**Density, lattice parameter c and band gap across crystals with the wurtzite structure**

Below are 16 crystals with the wurtzite structure. For each one, the table gives density, lattice parameter c and band gap. The values come from optB86b-vdW calculations in VASP.

```
crystal  density (g/cm³)   c (Å)  band gap (eV)
HgS                 7.34  6.8763            0.0
TaN                12.46  6.1206            0.0
NbN                 6.68  6.0695            0.0
InAs                5.44  7.1306            0.0
GaAs                5.17  6.6362            0.2
SiGe                3.81  6.5183            0.4
CdSe                5.48  7.1049            0.5
ZnO                 5.59  5.2652            0.8
SnC                 6.70  5.8590            0.8
ZnTe                5.57  7.1234            1.1
AlAs                3.64  6.6279            1.7
ZnS                 4.09  6.2715            2.1
SiC                 3.18  5.0696            2.3
MgS                 2.06  6.4549            3.4
MgO                 2.80  5.0541            3.5
BeS                 2.36  5.6623            3.7
```

Compare band gap and density. In most cases, the crystal with the larger band gap has the lower density. SnC and InAs are one exception. The band gap of SnC is larger (0.8 eV against 0.0 eV). But its density is higher (6.70 g/cm³ against 5.44 g/cm³). The density ranges from 2.06 g/cm³ for MgS to 12.46 g/cm³ for TaN.